### Crystals of two elements: density and mean nearest-neighbour distance

Here are the density and mean nearest-neighbour distance of 11 crystals of two elements, as obtained from optB88-vdW calculations with CP2K. The mean atomic mass follows from the formula alone and was not computed.

```
crystal   structure  density (g/cm³)  mean atomic mass (u)  mean nearest-neighbour distance (Å)
SiS2           Ibam              2.1                 30.74                               2.1487
IrGe           Pnma             13.3                132.43                               2.5133
LuPt3    Cu3Au type             18.6                190.05                               2.8863
Sr2N           R-3m              3.6                 63.08                               2.6046
Ca2In          Pnma              3.4                 64.99                               3.2669
ZnAu         P4/nmm             12.9                131.18                               2.6736
W2C            Pnnm             16.7                126.56                               2.1211
CoSb3          Im-3              7.1                106.05                               2.5771
Al3Ag    Cu3Au type              4.5                 47.20                               2.9020
MoN       rock salt              8.9                 54.98                               2.1743
CsI       CsCl type              4.5                129.91                               3.9722
```

Sorting by mean nearest-neighbour distance does not put the density in any recognizable order. CsI has the largest mean nearest-neighbour distance in the table at 3.9722 Å, and W2C the smallest mean nearest-neighbour distance at 2.1211 Å.